## Table of minimum direct gap and volume per atom for crystals of space group P3m1

Listed here are 17 crystals of space group P3m1 with their minimum direct gap and volume per atom, as calculated with AM05 in SIESTA. I did not calculate the mean atomic mass: it follows from the formula alone.

| crystal | mean atomic mass (u) | minimum direct gap (eV) | volume per atom (Å³) |
|---|---|---|---|
| BeCd3Te2Se2 | 95 | 0.595 | 28.8 |
| Cd6Se5S | 92 | 0.793 | 27.6 |
| Cd2SeS | 84 | 0.869 | 27.1 |
| Mg4Se3S | 46 | 2.760 | 26.0 |
| AlGa5As6 | 69 | 0.569 | 23.2 |
| Ga3InAsP3 | 61 | 0.751 | 22.4 |
| Zn2HgS3 | 71 | 0.836 | 21.8 |
| Zn4SeS3 | 55 | 1.747 | 20.5 |
| AlGa5P6 | 47 | 1.419 | 20.5 |
| TiSi3O8 | 22 | 4.399 | 19.0 |
| Zn2NCl | 45 | 0.219 | 16.1 |
| La5ScO9 | 59 | 3.306 | 15.3 |
| LaLuO3 | 72 | 4.332 | 14.4 |
| ScAl2N3 | 23 | 3.010 | 11.8 |
| AlGa5N6 | 38 | 2.194 | 11.3 |
| YScAlN3 | 34 | 1.395 | 11.3 |
| ScBN2 | 21 | 1.962 | 10.0 |

A larger volume per atom mostly goes with a higher mean atomic mass in this table. Compare Mg4Se3S and LaLuO3. Although the volume per atom of Mg4Se3S (26.0 Å³) is larger than that of LaLuO3 (14.4 Å³), the mean atomic mass of Mg4Se3S (46 u) is lower than that of LaLuO3 (72 u). In the series AlGa5N6 11.3 Å³, AlGa5P6 20.5 Å³, AlGa5As6 23.2 Å³ a single element is replaced by the next one down its group each time, and each replacement raises the volume per atom.